This table brings together the mean nearest-neighbour distance and formation energy of 9 crystals of three elements. The numbers come from calculations with LDA in VASP.

```json
[
  {"crystal": "Ta3Co8Mo", "structure": "P3m1", "mean nearest-neighbour distance (Å)": 2.436, "formation energy (eV/atom)": -0.255},
  {"crystal": "HgPt2Se3", "structure": "P-3m1", "mean nearest-neighbour distance (Å)": 2.512, "formation energy (eV/atom)": -0.378},
  {"crystal": "Cu3Ag2Pt", "structure": "P4mm", "mean nearest-neighbour distance (Å)": 2.546, "formation energy (eV/atom)": -0.003},
  {"crystal": "Tl2PdSi2", "structure": "P-3m1", "mean nearest-neighbour distance (Å)": 2.577, "formation energy (eV/atom)": 0.151},
  {"crystal": "Sn4TeS7", "structure": "R3m", "mean nearest-neighbour distance (Å)": 2.591, "formation energy (eV/atom)": -0.450},
  {"crystal": "InNiSn", "structure": "I4/mmm", "mean nearest-neighbour distance (Å)": 2.662, "formation energy (eV/atom)": -0.176},
  {"crystal": "ScSbTe3", "structure": "C2", "mean nearest-neighbour distance (Å)": 2.869, "formation energy (eV/atom)": -0.539},
  {"crystal": "InTlTe2", "structure": "I4/mcm", "mean nearest-neighbour distance (Å)": 2.983, "formation energy (eV/atom)": -0.309},
  {"crystal": "BiSb3Te6", "structure": "R3m", "mean nearest-neighbour distance (Å)": 3.034, "formation energy (eV/atom)": -0.142}
]
```

The largest mean nearest-neighbour distance belongs to BiSb3Te6 and the smallest mean nearest-neighbour distance to Ta3Co8Mo, with 3.034 Å and 2.436 Å respectively. In this table, the formation energy and the mean nearest-neighbour distance show no clear relation to each other.